## Crystals that contain indium: mean nearest-neighbour distance, density and formation energy

The mean nearest-neighbour distance, density and formation energy of 10 crystals that contain indium were calculated with MACE-MPA-0 in MACE and are tabulated below. Unlike the other quantities, the mean atomic mass is taken from the formula rather than calculated.

```
crystal,structure,mean nearest-neighbour distance (Å),mean atomic mass (u),density (g/cm³),formation energy (eV/atom)
NbInO4,P-4m2,2.0424,45,6.5,-2.20
ZnIn2SnO6,P-6m2,2.0688,51,6.4,-1.56
Sc2Al3InN6,P3m1,1.9788,31,4.0,-1.20
AlInSe3,C2/m,2.5765,76,5.0,-0.61
Al4In2As3P3,Cm,2.4314,55,3.8,-0.44
GaInTe3,Cc,2.6948,113,5.5,-0.34
InAuO,P4_222,2.1437,109,8.5,-0.32
GaIn3P4,R3m,2.5134,67,4.4,-0.26
ZrIn,P4/nmm,3.0785,103,7.4,-0.14
In2Au6PdBi,P3m1,2.8025,173,13.0,-0.09
```

Among these crystals the formation energy is highest for In2Au6PdBi (-0.09 eV/atom) and lowest for NbInO4 (-2.20 eV/atom). The mean atomic mass broadly follows the formation energy: crystals whose formation energy is higher mostly have a higher mean atomic mass. The tendency does not hold for GaIn3P4 and GaInTe3: the formation energy of GaIn3P4 is higher (-0.26 eV/atom against -0.34 eV/atom), while its mean atomic mass is lower (67 u against 113 u).

Whether each of these crystals can be made is not shown by such calculations. Some of them exist only on paper.